### Computed values of density and volume per atom for crystals of two elements

The following table contains calculated density and volume per atom for 15 crystals of two elements. The calculations used PBE as implemented in VASP 6.6.1. Unlike the other columns, the mean atomic mass is obtained directly from the formula and not from the calculations. PBE usually gives volumes slightly larger than measured ones, and densities correspondingly slightly too low.

```
crystal     structure  density (g/cm³)  mean atomic mass (u)  volume per atom (Å³)
Hf4Te           Pm-3m             9.88                 168.3                  28.3
Hg2Te3          P-3m1             8.76                 156.8                  29.7
WGe            P4/mmm            13.78                 128.2                  15.4
Lu2Al    antifluorite             7.29                 125.6                  28.6
InTe4           Pm-3m             5.15                 125.0                  40.3
RhRu2        fluorite            10.18                 101.7                  16.6
SnSe           I4/mmm             5.94                  98.8                  27.6
LiRu             R-3m             6.59                  54.0                  13.6
BAs2           P4/mmm             4.41                  53.6                  20.2
SnO2         P4_2/nmc             7.03                  50.2                  11.9
RuSi5          P6/mmm             4.41                  40.2                  15.1
ZrB2             Pmmn             5.23                  37.6                  11.9
CoC            P4/mmm             7.67                  35.5                   7.7
Mg3O         P6_3/mmc             1.94                  22.2                  19.0
NaH4           P6/mmm             0.92                   5.4                   9.8
```

- InTe4 has the largest volume per atom in the table, 40.3 Å³. The smallest value, 7.7 Å³, belongs to CoC.
- Where the volume per atom is larger, the mean atomic mass is mostly higher too.
- SnSe and WGe are one exception. SnSe has the larger volume per atom of the two, 27.6 Å³ compared with 15.4 Å³, while its mean atomic mass, 98.8 u, is lower than that of WGe, 128.2 u.
- Another exception concerns Mg3O and LiRu. The volume per atom of Mg3O, 19.0 Å³, is larger than that of LiRu, 13.6 Å³, yet the mean atomic mass of Mg3O, 22.2 u, is lower than that of LiRu, 54.0 u.
- Averaged over the 3 crystals that contain tellurium, the volume per atom is 32.8 Å³. Over the other crystals it is 16.4 Å³.
- WGe and RuSi5 have nearly the same volume per atom (15.4 Å³ and 15.1 Å³) but clearly different values of mean atomic mass (128.2 u and 40.2 u).